Table of effective electron mass and formation energy for crystals that contain indium

This table contains calculated effective electron mass and formation energy for 14 crystals that contain indium. Method: optB88-vdW. Program: CP2K.

```
crystal    structure  electron mass (mₑ)  formation energy (eV/atom)
KInBrCl         Amm2                 0.4                       -1.57
YSc2InN4       I-4m2                 0.3                       -1.55
Sc5In2N7        C2/m                 0.4                       -1.50
Sc2AlInN4       P3m1                 0.3                       -1.36
YScInN3         Imm2                 0.4                       -1.31
Li2GaInS4        I-4                 0.3                       -1.16
K2GaInS4         I-4                 0.3                       -1.15
Na2GaInS4        I-4                 0.3                       -1.06
ScInAsCl         R3m                 1.2                       -1.04
LiInSe2        P-4m2                 0.2                       -0.90
GaInS2         P-6m2                 0.1                       -0.73
GaInS2         P-3m1                 0.1                       -0.70
AlInAsCl         R3m                 0.5                       -0.57
GaInAsCl         R3m                 0.5                       -0.47
```

The formation energy is highest for GaInAsCl (-0.47 eV/atom) and lowest for KInBrCl (-1.57 eV/atom). No clear relation between formation energy and effective electron mass is seen in this table. For the 4 entries that contain nitrogen, the mean formation energy is -1.43 eV/atom, compared with -0.93 eV/atom for all other entries.